Crystals of space group Pm: calculated Debye temperature and formation energy

For 11 crystals of space group Pm, we calculated the Debye temperature and formation energy with MACE-MPA-0, using MACE, and the results are collected in the table below. The mean atomic mass in the table is not a calculated result, but follows directly from the chemical formula.

| crystal | elastic Debye temperature (K) | formation energy (eV/atom) | mean atomic mass (u) |
|---|---|---|---|
| NiPd3Pt2Si3 | 293.69 | -0.665 | 94.71 |
| In6As5P | 222.13 | -0.243 | 91.21 |
| Al2B2PN3 | 738.33 | -0.777 | 18.57 |
| AlB3Sb2As2 | 336.39 | 0.266 | 56.60 |
| NiAu2PtSi4 | 215.07 | -0.235 | 95.01 |
| Zr2TiWSi4 | 476.99 | -0.648 | 65.81 |
| ZnCd2HgSe4 | 175.63 | -0.540 | 100.83 |
| TaNbC2 | 411.29 | -0.122 | 74.47 |
| Nb3Ni4WSi4 | 483.72 | -0.641 | 67.47 |
| MnCo2NiB4 | 690.82 | -0.340 | 34.34 |
| AlGa2InBi2As2 | 190.30 | -0.123 | 106.13 |

Among these crystals, Al2B2PN3 has the highest Debye temperature at 738.33 K, while ZnCd2HgSe4 has the lowest at 175.63 K. Crystals with a higher mean atomic mass tend to have a lower Debye temperature. Compare Nb3Ni4WSi4 with AlB3Sb2As2. The mean atomic mass is higher for Nb3Ni4WSi4 (67.47 u against 56.60 u), but the Debye temperature of Nb3Ni4WSi4 is higher (483.72 K against 336.39 K).